Computed volume per atom and density of selected crystals of three elements

The table lists the volume per atom and density of 12 crystals of three elements, calculated with PBEsol in the unnamed code. The mean atomic mass in the table is not a calculated result but follows directly from the formula.

| crystal | mean atomic mass (u) | volume per atom (Å³) | density (g/cm³) |
|---|---|---|---|
| Sc2CO (R-3m) | 29.48 | 11.67 | 4.2 |
| ZrSeO (half-Heusler) | 62.06 | 17.33 | 5.9 |
| ZrTi4N5 (I4/m) | 35.27 | 9.85 | 5.9 |
| Ti3AlCu2 (P4/mmm) | 49.61 | 14.42 | 5.7 |
| Be4SO3 (P-43m) | 14.51 | 8.54 | 2.8 |
| Ti3Co7Mo3 (R3m) | 64.92 | 12.29 | 8.8 |
| Lu3MgO (Pm-3m) | 113.04 | 20.06 | 9.4 |
| Al4SbN3 (Cm) | 33.96 | 14.80 | 3.8 |
| In3As2P (Imm2) | 87.55 | 27.23 | 5.3 |
| K2PtC2 (P-3m1) | 59.46 | 23.39 | 4.2 |
| HfGeTe (P4/nmm) | 126.24 | 20.73 | 10.1 |
| MnCr3As4 (P2/m) | 63.83 | 15.18 | 7.0 |

Among these crystals, the volume per atom is largest for In3As2P (27.23 Å³) and smallest for Be4SO3 (8.54 Å³). Crystals with a larger volume per atom mostly have a higher mean atomic mass as well. Compared with Ti3Co7Mo3, K2PtC2 has a larger volume per atom (23.39 Å³ against 12.29 Å³) but a lower mean atomic mass (59.46 u against 64.92 u), which runs against the trend. In3As2P and HfGeTe form another exception: In3As2P has the larger volume per atom (27.23 Å³ against 20.73 Å³), but its mean atomic mass of 87.55 u is lower than the 126.24 u of HfGeTe. For the 3 crystals that contain titanium, the mean volume per atom comes to 12.19 Å³. The remaining crystals have a mean of 17.66 Å³.